# Computed distance to the site's neighbours and change in volume per atom of selected point defects in crystals that contain sulfur

Values of distance to the site's neighbours and change in volume per atom were computed with SevenNet-l3i5+D3(BJ) in SevenNet for 10 point defects in crystals that contain sulfur. They are listed below.

```
crystal     crystal structure                                                                defect  mean distance to neighbours (Å)  change in volume (%)
In4TeSe2S                P3m1                                             P-doped, cell of 32 atoms                            2.550                 0.161
VCu3S4                  I-42m                                            Ti-doped, cell of 32 atoms                            2.264                 0.652
ZnS                    P6_3mc                                                              4.17% Sb                            2.520                 1.873
ZrSnS4                  P-3m1                                            Cl-doped, cell of 36 atoms                            2.761                 1.355
Ga2In2Se3S               P3m1                                                              16.7% As                            2.428                 0.522
SnSeS                  P6_3mc  As-doped, +1.6% biaxial strain in the (0001) plane, cell of 24 atoms                            2.712                −2.139
Ga4Se3S                  P3m1                                            Hg-doped, cell of 48 atoms                            2.572                 1.121
ZnCdSeS                   R3m                                            Al-doped, cell of 32 atoms                            2.331                 0.584
ZnCd3S4                  P3m1  Sb-doped, −2.4% biaxial strain in the (0001) plane, cell of 32 atoms                            2.641                 0.966
Zn5SeS4                   R3m                                                                25% Cl                            2.513                 4.247
```

The values show no clear connection between change in volume per atom and distance to the site's neighbours.